For 9 copper vacancies, outward shift of the neighbours, maximum shift of a host atom and defect formation energy were calculated with PET-MAD-S 1.6 in UPET. The table sums up what came out.

| crystal | crystal structure | defect | mean outward shift of neighbours (Å) | max. shift of a host atom (Å) | defect formation energy (eV) |
|---|---|---|---|---|---|
| CaCu5 | P6/mmm | Cu vacancy (8-fold site), cell of 35 atoms | 0.008 | 0.04 | 1.232 |
| AlGaCu | half-Heusler | Cu vacancy, cell of 23 atoms | -0.064 | 0.12 | 1.230 |
| MgCu2 | cubic Laves | Cu vacancy, cell of 23 atoms | -0.043 | 0.04 | 1.227 |
| Cu3Au | Cu3Au type | Cu vacancy, cell of 31 atoms | -0.017 | 0.08 | 0.837 |
| Al2Cu | I4/mcm | Cu vacancy, cell of 23 atoms | -0.059 | 0.06 | 0.672 |
| CuAu6 | R-3m | Cu vacancy, cell of 27 atoms | -0.025 | 0.05 | 0.589 |
| YCu | CsCl type | Cu vacancy, cell of 31 atoms | 0.005 | 0.01 | 0.506 |
| SrCuSb | P6_3/mmc | Cu vacancy, cell of 23 atoms | -0.029 | 0.06 | 0.395 |
| Cu2ZnSnSe4 | I-4 | Cu vacancy (site 1 of 2), cell of 31 atoms | -0.084 | 0.10 | 0.370 |

The Cu vacancy in CaCu5 comes out on top for outward shift of the neighbours with 0.008 Å, while the Cu vacancy in Cu2ZnSnSe4 sits at the bottom with -0.084 Å. In most cases a larger outward shift of the neighbours goes along with a smaller maximum shift of a host atom. The Cu vacancy in Cu3Au and the Cu vacancy in MgCu2 are a case where it does not hold. The Cu vacancy in Cu3Au has -0.017 Å for outward shift of the neighbours and the Cu vacancy in MgCu2 has -0.043 Å, yet the maximum shift of a host atom of the Cu vacancy in Cu3Au is larger, at 0.08 Å against 0.04 Å. We treat the defects as neutral and take the pure elements as the source and sink for exchanged atoms.